### Calculated maximum atomic spin moment, lattice parameter a and lattice parameter b of crystals of space group Imma that contain manganese

The maximum atomic spin moment, lattice parameter a and lattice parameter b of 6 crystals of space group Imma that contain manganese were computed with PBE. GPAW 26.7.0 was used for all runs, and the table shows the results.

```
crystal   max. spin moment of an atom (μB)  a (Å)   b (Å)
NbVMn                                0.816  4.981  5.0114
LaMnFe                               2.530  5.217  5.4154
LaMnCo                               2.724  5.381  5.4280
LaMnCu                               3.037  5.448  5.4805
Mn2ZnO4                              4.072  5.864  5.9717
NaMnFeO4                             3.851  5.958  6.1396
```

The order by lattice parameter a and the order by lattice parameter b are identical, without exception.